Crystals that contain manganese, computed density of states near the Fermi level, degree of spin polarisation near the Fermi level, mean nearest-neighbour distance and maximum atomic spin moment

This table holds density of states near the Fermi level, degree of spin polarisation near the Fermi level, mean nearest-neighbour distance and maximum atomic spin moment for 6 crystals that contain manganese, all calculated in the unnamed code at the LDA level.

| crystal | DOS within 0.2 eV of the Fermi level (states/eV per atom) | degree of spin polarisation (%) | mean nearest-neighbour distance (Å) | max. spin moment of an atom (μB) |
|---|---|---|---|---|
| MnNiSn | 0.8 | 31 | 2.51 | 2.8 |
| Mn3Sn | 1.4 | 66 | 2.45 | 1.3 |
| Mn3Ga | 1.5 | 45 | 2.43 | 0.8 |
| MnGaNi | 0.6 | 18 | 2.38 | 2.5 |
| MnNiGe | 0.6 | 11 | 2.37 | 2.3 |
| MnNiSi | 0.8 | 27 | 2.31 | 1.8 |

Degree of spin polarisation near the Fermi level and mean nearest-neighbour distance tend to rise together: where degree of spin polarisation near the Fermi level is higher, mean nearest-neighbour distance is usually larger. An exception: Mn3Sn has a higher degree of spin polarisation near the Fermi level than MnNiSn (66 %, 31 %), while its mean nearest-neighbour distance of 2.45 Å is smaller than the 2.51 Å of MnNiSn. Mean nearest-neighbour distance is largest for MnNiSn, at 2.51 Å, and smallest for MnNiSi, at 2.31 Å.